### Crystals that contain germanium: densities of states near the Fermi level

For 13 crystals that contain germanium, the densities of states near the Fermi level were calculated with r2SCAN+rVV10, using VASP. The results are collected in the table that follows. The atomic positions and cell shapes come from a prior relaxation at the r2SCAN level. Unlike the other columns, the mean atomic mass was not calculated but derived from each formula.

| crystal | DOS within 0.2 eV of the Fermi level (states/eV per atom) | mean atomic mass (u) |
|---|---|---|
| V2Ge2SnC (I-4m2) | 0.60 | 63 |
| LaPd2Ge2 (I4/mmm) | 0.52 | 99 |
| TiCoSiGe (Pmn2_1) | 0.51 | 52 |
| Cu2GeO4 (I-42m) | 0.40 | 38 |
| AgAu2Ge (Amm2) | 0.33 | 144 |
| LaIrGe3 (I4mm) | 0.29 | 110 |
| CoNi3Si2Ge2 (Pm) | 0.28 | 55 |
| CoNi3Si3Ge (Pm) | 0.27 | 49 |
| Ta4GeSnC4 (P3m1) | 0.26 | 96 |
| PtGe (Pnma) | 0.24 | 134 |
| PdPt5SiGe2 (Amm2) | 0.21 | 139 |
| CoPtSiGe (Pmc2_1) | 0.20 | 89 |
| Ge3Sn (R3m) | 0.04 | 84 |

In this table, the density of states near the Fermi level and the mean atomic mass show no clear relation to each other. A mean density of states near the Fermi level of 0.22 states/eV per atom is found for the 3 entries that contain platinum, compared with 0.35 states/eV per atom for the rest.